**Calculated surface energy and mean nearest-neighbour distance of films with (100) faces**

This table contains 6 films with (100) faces. Their surface energy and mean nearest-neighbour distance were computed in LAMMPS with Tersoff.

| crystal | crystal structure | film | surface energy (J/m²) | mean nearest-neighbour distance (Å) |
|---|---|---|---|---|
| SiO2(100) | P4_12_12 | 12.7 Å | 1.98 | 1.63 |
| SiC(100) | Pmma | 4.5 Å | 1.62 | 1.75 |
| Si3C(100) | Fmm2 | 10.2 Å | 1.55 | 1.90 |
| Si2C(100) | Imm2 | 6.5 Å | 1.65 | 1.92 |
| Si5C(100) | Imm2 | 7.1 Å | 1.25 | 2.00 |
| Si9C(100) | Imm2 | 7.3 Å | 1.25 | 2.12 |

Where the mean nearest-neighbour distance is larger, the surface energy is mostly lower. Against the trend, a larger mean nearest-neighbour distance is found for Si2C(100) than for SiC(100) (1.92 Å and 1.75 Å), whereas the surface energy of Si2C(100) is higher: 1.65 J/m², compared with 1.62 J/m². For Si9C(100) a mean nearest-neighbour distance of 2.12 Å was obtained, the largest in the set, and for SiO2(100) one of 1.63 Å, the smallest.